### A table of effective electron mass, volume per atom and formation energy for crystals that contain arsenic

Here we have 12 crystals that contain arsenic. For each one the table gives the effective electron mass, volume per atom and formation energy. These are calculated values, from PBEsol runs in VASP.

```
crystal         structure  electron mass (mₑ)  volume per atom (Å³)  formation energy (eV/atom)
Ba2PbAs2O8             P1               0.391                  15.5                     −2.0406
NaAsNF                R3m               0.586                  12.8                     −0.9359
Al5B2Sb2As5           R3m               0.393                  21.5                     −0.1546
Al3Ga3As2P4            Cm               0.332                  21.1                     −0.4449
AlGa3In2AsP5           Cm               0.116                  22.2                     −0.3252
NaAsSe2                Cm               0.129                  24.2                     −0.4895
BaCaLi2As2          P-3m1               0.423                  22.9                     −1.0390
Al3GaIn2Sb2As4         Cm               0.043                  26.5                     −0.2318
SrCdAsI              Pmm2               0.202                  40.6                     −0.7284
Al3GaInAs5             Pm               0.069                  23.8                     −0.3474
LaLuTaAsO8             Cm               0.985                  12.4                     −2.7635
Sr6GaAs5         P6_3/mcm               0.240                  33.2                     −1.0301
```

Now compare volume per atom and effective electron mass. Crystals with a larger volume per atom mostly have a smaller effective electron mass. This is a tendency, not a strict rule. Not every pair follows the trend. For BaCaLi2As2 the volume per atom is 22.9 Å³ and the effective electron mass is 0.423 mₑ. For Al3Ga3As2P4 they are 21.1 Å³ and 0.332 mₑ. So BaCaLi2As2 has the larger volume per atom, but its effective electron mass is larger. Another exception is SrCdAsI compared with Al3GaInAs5. The volume per atom of SrCdAsI is larger (40.6 Å³ vs. 23.8 Å³). Its effective electron mass, however, is larger (0.202 mₑ vs. 0.069 mₑ).